Values: change in volume per atom and distance to the site's neighbours of 10 point defects in crystals that contain aluminium, obtained from PET-OMat-S calculations run in UPET 0.3.1.

```
crystal	crystal structure	defect	change in volume (%)	mean distance to neighbours (Å)
Al5GaAs6	Pmm2	10% Mg	1.4	2.60
Al2Ga3InP6	P3m1	16.7% Si	-0.6	2.33
Al2Cu	I4/mcm	6.25% Na	2.7	3.07
Al3GaO6	Cm	Si-doped, cell of 40 atoms	-1.0	1.67
AlAuC2N4	C2/m	16.7% B	-1.2	1.34
AlPt	P2_13	Ag-doped, cell of 32 atoms	0.7	2.70
GaAlAs2	I-4m2	Te-doped, cell of 32 atoms	1.9	2.71
Al3NiRu2	Cmmm	25% Fe	-2.2	2.71
ZnAl2	P-3m1	25% Ga, −3% biaxial strain in the (0001) plane	1.8	2.87
Al13Os4	C2/m	7.69% Sn	2.7	2.94
```

The largest distance to the site's neighbours belongs to Al2Cu with 6.25% Na (3.07 Å), the smallest to AlAuC2N4 with 16.7% B (1.34 Å). In most pairs of crystals, the one with the larger change in volume per atom also has the larger distance to the site's neighbours. Al2Ga3InP6 with 16.7% Si goes against this: its change in volume per atom is larger than that of Al3NiRu2 with 25% Fe (-0.6 % against -2.2 %), yet its distance to the site's neighbours is smaller (2.33 Å against 2.71 Å).